## Table of calculated minimum direct gaps: crystals that contain sulfur

The table collects the calculated minimum direct gaps of 7 crystals that contain sulfur, obtained with HSE06 as implemented in VASP. The calculations were carried out on structures that had already been relaxed with PBEsol. The mean atomic mass is not a result of the calculations but follows directly from the chemical formula.

```
crystal           mean atomic mass (u)  minimum direct gap (eV)
Mg3Hg2SeS4 (R3m)                    68                     1.12
Na2SO4 (Fddd)                       20                     7.03
ZnCd3Se3S (Cm)                      84                     1.74
CuAg3S2 (Ibam)                      75                     2.27
Cu2S (R-3m)                         53                     1.96
LiScS2 (R-3m)                       29                     3.67
Cd4Te2SeS (P3m1)                   102                     1.05
```

Across the table, a larger minimum direct gap mostly coincides with a lower mean atomic mass. Counter to the trend, ZnCd3Se3S shows a mean atomic mass of 84 u, which is higher than the 68 u found for Mg3Hg2SeS4, even though ZnCd3Se3S has the larger minimum direct gap (1.74 eV against 1.12 eV). The 3 crystals that contain selenium have a mean minimum direct gap of 1.30 eV, compared with 3.73 eV for the remaining crystals.

The synthesizability of these crystals is not addressed by calculations of this kind, and some are known only on paper.